Computed effective hole mass, effective electron mass and minimum direct gap: crystals of space group P3m1

The table lists the effective hole mass, effective electron mass and minimum direct gap of 6 crystals of space group P3m1, as calculated with LAK in VASP 6.6.1. The crystal structures had been relaxed with rev-vdW-DF2 before these calculations. The mean atomic mass is not a calculated result but follows from the formula.

| crystal | hole mass (mₑ) | electron mass (mₑ) | mean atomic mass (u) | minimum direct gap (eV) |
|---|---|---|---|---|
| B2CS | 0.514 | 1.18 | 16.42 | 4.5 |
| B2SeC | 0.344 | 0.97 | 28.15 | 4.0 |
| HfSn2Se3S3 | 0.319 | 0.48 | 83.22 | 1.7 |
| Zr3Hf2Se3S7 | 0.380 | 0.72 | 72.80 | 1.4 |
| GeSn2Se3S3 | 0.539 | 0.41 | 71.46 | 0.9 |
| GeBi2Sb2Te7 | 0.047 | 0.08 | 135.61 | 0.3 |

When the crystals are compared by effective hole mass, those with the larger values are mostly found to have a lower mean atomic mass. Zr3Hf2Se3S7 and B2SeC go against this. Although the effective hole mass of Zr3Hf2Se3S7 (0.380 mₑ) is larger than that of B2SeC (0.344 mₑ), a higher mean atomic mass is obtained for Zr3Hf2Se3S7: 72.80 u against 28.15 u.

These results do not indicate which of the crystals can be made. Some of them have so far existed only on paper.